## Density and effective electron mass of crystals that contain gallium

This table covers 15 crystals that contain gallium. It shows density and effective electron mass. Each value is an r2SCAN result from the unnamed code.

```
crystal        structure  density (g/cm³)  electron mass (mₑ)
NaGaS2             I-42d              2.9                0.31
AlGaTe5              I-4              5.3                0.43
AlGa3GeSb2Te          Cm              5.1                0.13
LuYSc8Ga2N12        C2/m              5.6                0.29
Ga2O3             Pna2_1              6.1                0.26
Ga4SiGeS2            I-4              4.2                0.11
Ga5InN6             P3m1              6.3                0.16
GaAlSb2            I-42d              4.8                0.16
Al5GaAs3P2N           Cm              3.5                0.16
Ga2AsP            P2_1/m              4.7                0.21
GaB4As5               Cm              5.3                0.29
Y2Al2GaInN6           P1              5.1                0.40
LaGa2BiO6          I-42m              8.3                0.37
Al2GaIn2Sb4As         C2              5.1                0.06
Sc3GaIn2N6          C2/m              6.2                0.13
```

No clear link between effective electron mass and density appears here. The 3 crystals that contain antimony have a mean effective electron mass of 0.12 mₑ. The others average 0.26 mₑ. AlGaTe5 has the largest effective electron mass in the table, at 0.43 mₑ. Al2GaIn2Sb4As has the smallest effective electron mass, at 0.06 mₑ.